We compute the band gaps of 8 crystals that contain gallium with vdW-DF2, using SIESTA, and collect the results in the table below. All calculations use structures that we first relax with PBE+D3(BJ). The mean atomic mass does not come from the calculations but follows directly from the formula.

```
crystal	mean atomic mass (u)	band gap (eV)
Ga2SeS (P-3m1)	62.62	1.1
AlGa2InS6 (Cm)	47.36	0.9
GaSe (P6_3mc)	74.35	0.7
La3ScGa2Te9 (P31m)	116.64	0.6
La3Sc2GaTe9 (P31m)	114.98	0.6
GaIn3Se4 (P3m1)	91.26	0.3
GaTe (P-6m2)	98.66	0.2
Ga2BiSb (P4mm)	117.55	0.0
```

The band gap and the mean atomic mass run in opposite directions: where the band gap is larger, the mean atomic mass is usually lower. The trend does not hold for La3ScGa2Te9 and GaTe. Although the band gap of La3ScGa2Te9 is larger (0.6 eV against 0.2 eV), its mean atomic mass is higher (116.64 u against 98.66 u). With 1.1 eV, Ga2SeS reaches the largest band gap of the set. Ga2BiSb marks the other end with 0.0 eV.